Values of energy above the bulk and layer spacing across sheets that contain bromine

The table lists the energy above the bulk and layer spacing of 14 sheets that contain bromine, calculated with PET-OMat-S+D3(BJ) in UPET.

```
crystal	form	energy above the bulk (J/m²)	layer spacing (Å)
SbBr3	2 layers	0.18	6.432
Bi2I5Br	2 layers	0.19	6.904
MgBr2	2 layers	0.21	6.255
NaLiNb2Br12	2 layers	0.25	9.929
GaSBr	2 layers	0.26	7.729
GaCuBr4	3 layers	0.26	6.091
NiBr2	3 layers	0.29	6.024
Zn2PBr	4 layers	0.31	6.790
NbSe2Br2	2 layers	0.31	6.560
Hf2BrN2Cl	3 layers	0.31	9.461
AuBr	3 layers	0.31	6.206
Ti2BrN2Cl	3 layers	0.36	9.196
Re3Te2Se2Br	2 layers	0.38	8.802
TiPBr	5 layers	0.51	5.925
```

Knowing the energy above the bulk of a crystal in this table says little about its layer spacing. The highest energy above the bulk belongs to TiPBr (0.51 J/m²), the lowest to SbBr3 (0.18 J/m²).